This table records the minimum optical phonon frequency, elastic constant C13 and elastic constant C12 calculated for 12 crystals of space group P3m1. UPET was used with PET-OMat-S+D3(BJ) throughout.

```
crystal      min. optical phonon at Γ (cm⁻¹)  C13 (GPa)  C12 (GPa)
ZrSn2Se2S4                                24         16      36.81
Ga8Se5S3                                  14         10      26.79
Mo4Te2Se3S3                               18         17      52.09
SiSnC2                                    85         58      89.46
BaBeS2                                    48         32      31.45
Al2GaSbP2                                 44         42      41.09
LuCuSbI                                   26         27      36.39
BaBeTe2                                   11         21      17.62
Si3PbC4                                   81         63      82.10
Ga2Tl2Se3S                                17         13      24.55
Si7SnC8                                   73         63      95.70
Zr3HfSe7S                                 20         14      25.79
```

The calculated minimum optical phonon frequency was highest for SiSnC2 (85 cm⁻¹) and lowest for BaBeTe2 (11 cm⁻¹). In most cases, a higher minimum optical phonon frequency went with a higher elastic constant C13. The tendency did not hold for Zr3HfSe7S and BaBeTe2. Zr3HfSe7S had a minimum optical phonon frequency of 20 cm⁻¹ and an elastic constant C13 of 14 GPa, while BaBeTe2 had 11 cm⁻¹ and 21 GPa, so the higher minimum optical phonon frequency came with the lower elastic constant C13.